**Maximum zone-centre phonon frequency without LO shift, minimum optical phonon frequency and lattice parameter a for a set of crystals of space group P3m1: calculated values**

For 20 crystals of space group P3m1, the maximum zone-centre phonon frequency without LO shift, minimum optical phonon frequency and lattice parameter a were calculated with SevenNet-0+D3(BJ) using SevenNet. The results are collected in the following table. The column for mean atomic mass is computed from the formula of each crystal and is independent of the method used.

```
crystal      max. phonon at Γ, no LO shift (cm⁻¹)  min. optical phonon at Γ (cm⁻¹)  mean atomic mass (u)  a (Å)
CdHg2Te3                                    147.0                             16.5                149.40  4.629
CaZnCdTe3                                   217.8                             19.0                100.11  4.584
CdHgTeS                                     247.8                             22.4                118.16  4.405
GaBi5Te5Se4                                 167.1                            −26.9                137.90  4.208
Bi5AsTe5Se4                                 173.2                            −41.0                138.25  4.201
In2TeSe                                     219.5                             12.4                109.05  4.178
Bi5SbSe6                                    168.9                             18.3                136.71  4.173
AlInAsP                                     398.7                             64.1                 61.92  4.085
GaInTeSe                                    239.2                             13.2                 97.78  4.043
Ga4Te2SeS                                   276.5                             17.5                 80.64  3.886
GaTlSeS                                     250.8                             15.7                 96.28  3.864
Ga2In2Se3S                                  264.8                             17.1                 79.76  3.858
Ga7InSe7S                                   296.7                             12.2                 74.23  3.783
Ga8Se7S                                     289.3                             11.5                 71.42  3.750
LaLuO3                                      521.5                             92.3                 72.38  3.739
Ga4Se3S                                     294.7                             17.5                 68.48  3.724
Al4Se3S                                     493.4                             18.4                 47.11  3.663
Ga3InN4                                     668.9                             76.3                 47.50  3.279
YScGaN3                                     612.9                             89.2                 40.93  3.224
ScAlInN3                                    634.1                            129.6                 38.13  3.120
```

The maximum zone-centre phonon frequency without LO shift ranges from 147.0 cm⁻¹ for CdHg2Te3 to 668.9 cm⁻¹ for Ga3InN4. Across the table, the mean atomic mass tends to decrease as the maximum zone-centre phonon frequency without LO shift increases, though not in every case.

The tendency does not hold for CdHgTeS and CaZnCdTe3: with 247.8 cm⁻¹ the maximum zone-centre phonon frequency without LO shift of CdHgTeS is higher than the 217.8 cm⁻¹ of CaZnCdTe3, while the mean atomic mass of CdHgTeS, 118.16 u, is higher than that of CaZnCdTe3, 100.11 u. The mean maximum zone-centre phonon frequency without LO shift is 638.6 cm⁻¹ for the 3 crystals that contain nitrogen and 274.5 cm⁻¹ for all other crystals in the table.

The phonon frequencies are tabulated with imaginary values written as negative numbers, so any negative entry signals that the structure is not stable in this form.